**Calculated maximum gap near the Fermi level, distance to the site's neighbours and change in volume per atom for point defects in crystals that contain germanium**

In this example, GPAW and PBE were used to calculate the maximum gap near the Fermi level, distance to the site's neighbours and change in volume per atom for 9 point defects in crystals that contain germanium, and the results are collected in the table below.

\begin{tabular}{lrrrrr}
\hline
crystal & crystal structure & defect & max. gap near the Fermi level (eV) & mean distance to neighbours (Å) & change in volume (\%) \\
\hline
Si5Ge3 & Cm & 8.33\% Bi & 0.27 & 2.69 & 1.9 \\
Si3Ge & P-3m1 & Sn-doped, cell of 32 atoms & 0.29 & 2.54 & 1.5 \\
GeSn2Te2Se & P3m1 & Ga-doped, cell of 24 atoms & 0.29 & 3.13 & -2.1 \\
Si2Ge & Cm & Sn-doped, cell of 24 atoms & 0.30 & 2.56 & 2.6 \\
GeO2 & P4\_2/mnm & P-doped, cell of 24 atoms & 0.42 & 2.22 & 8.4 \\
SiGe & zinc blende & 6.25\% As & 0.46 & 2.46 & 0.1 \\
Si5GeC4 & I-4 & In-doped, cell of 40 atoms & 0.85 & 2.23 & 2.3 \\
ZnGeO3 & R-3 & Sb-doped, cell of 40 atoms & 1.73 & 2.05 & 3.3 \\
Zr2SiGeO8 & I-4 & Ta-doped, cell of 24 atoms & 3.20 & 2.18 & -1.2 \\
\hline
\end{tabular}

As a general pattern, the maximum gap near the Fermi level tends to be smaller where the distance to the site's neighbours is larger. Some crystals may not follow it. Not every pair follows it. Compare Ga-doped GeSn2Te2Se and Si5Ge3 with 8.33% Bi: the distance to the site's neighbours of Ga-doped GeSn2Te2Se is 3.13 Å, that of Si5Ge3 with 8.33% Bi is 2.69 Å, but for the maximum gap near the Fermi level we find 0.29 eV for Ga-doped GeSn2Te2Se and 0.27 eV for Si5Ge3 with 8.33% Bi, so the maximum gap near the Fermi level of Ga-doped GeSn2Te2Se is larger. Of the crystals listed, 3 contain oxygen. Their mean maximum gap near the Fermi level is 1.78 eV, while the others have a mean of 0.41 eV.